# Calculated maximum shift of a host atom, defect formation energy and outward shift of the neighbours of point defects in crystals that contain lithium

This table covers 10 point defects in crystals that contain lithium. For each, it gives the maximum shift of a host atom, defect formation energy and outward shift of the neighbours, calculated with PBEsol in the unnamed plane-wave code.

<table>
<tr><th>crystal</th><th>crystal structure</th><th>defect</th><th>max. shift of a host atom (Å)</th><th>defect formation energy (eV)</th><th>mean outward shift of neighbours (Å)</th></tr>
<tr><td>LiAg3</td><td>P6_3/mmc</td><td>Li vacancy, +3% biaxial strain in the (0001) plane, cell of 23 atoms</td><td>0.0</td><td>1.16</td><td>−0.01</td></tr>
<tr><td>Li2AuP</td><td>P6_3/mmc</td><td>Au-on-P antisite, +1.2% biaxial strain in the (0001) plane, cell of 72 atoms</td><td>0.2</td><td>1.24</td><td>0.06</td></tr>
<tr><td>LiInTe2</td><td>I-42d</td><td>Te-on-In antisite, cell of 32 atoms</td><td>0.4</td><td>2.41</td><td>0.27</td></tr>
<tr><td>Li5BrCl4</td><td>I4/mmm</td><td>Br-on-Cl antisite (site 2 of 2), cell of 50 atoms</td><td>0.1</td><td>0.49</td><td>0.08</td></tr>
<tr><td>LiMg7</td><td>P-6m2</td><td>Mg-on-Li antisite, +0.5% biaxial strain in the (0001) plane, cell of 48 atoms</td><td>0.0</td><td>0.10</td><td>0.02</td></tr>
<tr><td>NaLiAsPN4</td><td>I-4</td><td>P-on-Li antisite, cell of 32 atoms</td><td>0.4</td><td>5.13</td><td>0.08</td></tr>
<tr><td>LiNiP2O7</td><td>C2</td><td>O vacancy (site 2 of 4), cell of 32 atoms</td><td>1.2</td><td>1.34</td><td>1.18</td></tr>
<tr><td>LiMg6MnO8</td><td>P4/mmm</td><td>O vacancy (next to 2 Li and 4 Mg), cell of 31 atoms</td><td>0.1</td><td>5.95</td><td>0.12</td></tr>
<tr><td>Li3TaO4</td><td>Pmn2_1</td><td>Ta vacancy, cell of 31 atoms</td><td>1.7</td><td>13.78</td><td>−0.54</td></tr>
<tr><td>LiTi2O4</td><td>spinel</td><td>Ti vacancy, cell of 27 atoms</td><td>0.3</td><td>3.49</td><td>0.18</td></tr>
</table>

- For the 4 crystals that contain oxygen, the maximum shift of a host atom averages 0.8 Å. The remaining crystals average 0.2 Å.
- The maximum shift of a host atom largely follows the defect formation energy. Crystals with a higher defect formation energy mostly show a larger maximum shift of a host atom.
- The O vacancy in LiMg6MnO8 and the O vacancy in LiNiP2O7 go against this trend. The defect formation energy of the O vacancy in LiMg6MnO8 is higher (5.95 eV against 1.34 eV). Yet its maximum shift of a host atom is smaller: 0.1 Å against 1.2 Å.